## A computational survey of Young's modulus, transverse speed of sound, longitudinal speed of sound and mean nearest-neighbour distance in crystals of space group Cmcm

The table lists the Young's modulus, transverse speed of sound, longitudinal speed of sound and mean nearest-neighbour distance of 7 crystals of space group Cmcm, calculated at the PET-OMat-S level with UPET.

```
crystal     Young's modulus (GPa)  transverse speed of sound (km/s)  longitudinal speed of sound (km/s)  mean nearest-neighbour distance (Å)
TiAlAg2                       108                               2.4                               4.721                                2.815
ZrTi2N3                       343                               4.7                               8.471                                2.136
TaCoCu                        191                               2.4                               4.726                                2.513
Pt3Si2                        191                               2.3                               4.613                                2.495
NiB                           278                               3.8                               7.447                                1.951
MoSiGe                        332                               4.3                               6.941                                2.646
CuAgAu2Sn2                     55                               1.3                               3.167                                2.750
```

A higher Young's modulus is, for the most part, accompanied by a smaller mean nearest-neighbour distance. A counterexample is given by MoSiGe and Pt3Si2. With a Young's modulus of 332 GPa, MoSiGe exceeds Pt3Si2 (191 GPa) in this respect, but its mean nearest-neighbour distance, 2.646 Å, is larger than the 2.495 Å found for Pt3Si2. Among the crystals considered, TiAlAg2 has the largest mean nearest-neighbour distance (2.815 Å), while NiB has the smallest (1.951 Å).